Computed distance to the site's neighbours and substitution energy for point defects in crystals that contain silver

The table lists the distance to the site's neighbours and substitution energy of 10 point defects in crystals that contain silver, calculated with LDA in VASP 6.6.1.

```
crystal     crystal structure                      defect  mean distance to neighbours (Å)  substitution energy (eV)
LiAgCl2              I4_1/amd   K-doped, cell of 32 atoms                           2.8039                     −2.73
Ag                        fcc  Pd-doped, cell of 27 atoms                           2.8165                     −0.14
AgI                 rock salt  Zn-doped, cell of 32 atoms                           2.9018                      0.02
LiAg7                   Fm-3m  Ni-doped, cell of 32 atoms                           2.7551                      0.60
MgAg2                    Immm  Li-doped, cell of 27 atoms                           2.8332                      0.08
AgAuF4                 I4/mcm  Na-doped, cell of 24 atoms                           2.3775                     −3.98
Ag2F                CdI2 type   B-doped, cell of 27 atoms                           2.2876                      5.34
Al4Ni2AgRu             P4/mmm  Li-doped, cell of 32 atoms                           2.5290                     −0.45
Ag3Sb                    Pmm2  Mg-doped, cell of 32 atoms                           2.9760                     −0.70
YAg2                   I4/mmm  Ta-doped, cell of 27 atoms                           2.8767                      2.62
```

With 2.9760 Å, Mg-doped Ag3Sb shows the largest distance to the site's neighbours. B-doped Ag2F shows the smallest, with 2.2876 Å. The data give no clear link between the distance to the site's neighbours and the substitution energy.

The defects considered carry no charge. Their energies are given for atoms exchanged with the pure elements.